## Table of distance to the site's neighbours and density of states near the Fermi level for point defects in crystals that contain titanium

For 10 point defects in crystals that contain titanium I computed distance to the site's neighbours and density of states near the Fermi level at the PBEsol level in the unnamed plane-wave code. The table gives the values.

<table>
<tr><th>crystal</th><th>crystal structure</th><th>defect</th><th>mean distance to neighbours (Å)</th><th>DOS within 0.4 eV of the Fermi level (states/eV per atom)</th></tr>
<tr><td>TiC</td><td>rock salt</td><td>Hf-doped, cell of 32 atoms</td><td>2.2053</td><td>0.16</td></tr>
<tr><td>Zr2HfTi2N5</td><td>Cm</td><td>C-doped, cell of 30 atoms</td><td>2.2289</td><td>0.37</td></tr>
<tr><td>TiFeO3</td><td>R-3</td><td>Co-doped, cell of 40 atoms</td><td>2.0721</td><td>0.37</td></tr>
<tr><td>ZrTi5CrN7</td><td>I4mm</td><td>10% Fe</td><td>2.0869</td><td>0.46</td></tr>
<tr><td>ZrTiSn2</td><td>Pmn2_1</td><td>Pb-doped, cell of 32 atoms</td><td>3.0294</td><td>0.54</td></tr>
<tr><td>TiTaC</td><td>Imma</td><td>25% Sc</td><td>2.2279</td><td>0.57</td></tr>
<tr><td>TiNbGe2</td><td>Amm2</td><td>25% Ag</td><td>2.8766</td><td>0.64</td></tr>
<tr><td>Ti4As3</td><td>I-43d</td><td>V-doped, cell of 28 atoms</td><td>2.6717</td><td>0.80</td></tr>
<tr><td>Ti</td><td>hcp</td><td>5.56% Sr</td><td>3.0325</td><td>1.31</td></tr>
<tr><td>TiCo2</td><td>cubic Laves</td><td>Ir-doped, cell of 24 atoms</td><td>2.4010</td><td>1.40</td></tr>
</table>

The largest value of distance to the site's neighbours in this set, 3.0325 Å, is that of Ti with 5.56% Sr. The smallest, 2.0721 Å, is that of Co-doped TiFeO3. In most cases I see a higher density of states near the Fermi level go along with a larger distance to the site's neighbours. An exception is Pb-doped ZrTiSn2: its distance to the site's neighbours (3.0294 Å) is larger than that of Ir-doped TiCo2 (2.4010 Å), yet its density of states near the Fermi level (0.54 states/eV per atom) is lower than that of Ir-doped TiCo2 (1.40 states/eV per atom). With distances to the site's neighbours of 3.0294 Å and 3.0325 Å, Pb-doped ZrTiSn2 and Ti with 5.56% Sr are nearly alike in this respect, but not in density of states near the Fermi level, which is 0.54 states/eV per atom and 1.31 states/eV per atom.